Listed below are 9 point defects in crystals that contain tin and their defect formation energy, outward shift of the neighbours and maximum shift of a host atom, each computed in UPET with PET-MAD-S 1.6.

```
crystal,crystal structure,defect,defect formation energy (eV),mean outward shift of neighbours (Å),max. shift of a host atom (Å)
Ag6SnSb,Pmm2,"Ag vacancy (site 4 of 4), cell of 31 atoms",0.39,0.0,0.093
GeSn,zinc blende,"Sn-on-Ge antisite, cell of 32 atoms",0.15,0.1,0.125
AgSnBi,R-3m,"Ag-on-Sn antisite, cell of 24 atoms",0.65,-0.1,0.151
Mg2Sn2As3,R3m,"Mg vacancy (3-fold site), cell of 27 atoms",1.25,0.0,0.153
ZrSnS4,Pc,"S-on-Sn antisite, cell of 24 atoms",2.56,0.0,0.251
Sn4As3,R-3m,"As vacancy (site 1 of 2), cell of 27 atoms",1.30,-0.1,0.267
Si2Sn,Imm2,"Si vacancy (next to 2 Si and 2 Sn), cell of 29 atoms",2.75,-0.2,0.407
Ge7Sn,P3m1,"Ge vacancy (site 4 of 7), cell of 31 atoms",2.61,-0.3,0.431
Ag4SnBi,F-43m,"Sn vacancy, cell of 23 atoms",0.33,-0.1,0.855
```

The outward shifts of the neighbours roughly run against the maximum shifts of a host atom, with the smaller outward shifts of the neighbours found mostly among the crystals of larger maximum shift of a host atom. Compare the S-on-Sn antisite in ZrSnS4 and the Ag-on-Sn antisite in AgSnBi: the maximum shift of a host atom is larger for the S-on-Sn antisite in ZrSnS4 (0.251 Å against 0.151 Å), whereas the outward shift of the neighbours of the S-on-Sn antisite in ZrSnS4 is larger (0.0 Å against -0.1 Å). This does not follow the tendency. A further exception is found for the Sn vacancy in Ag4SnBi and the Si vacancy in Si2Sn: the Sn vacancy in Ag4SnBi has the larger maximum shift of a host atom (0.855 Å against 0.407 Å), yet its outward shift of the neighbours is larger than that of the Si vacancy in Si2Sn (-0.1 Å against -0.2 Å).

Only neutral defects are treated, and atoms added or removed are exchanged with the pure elements.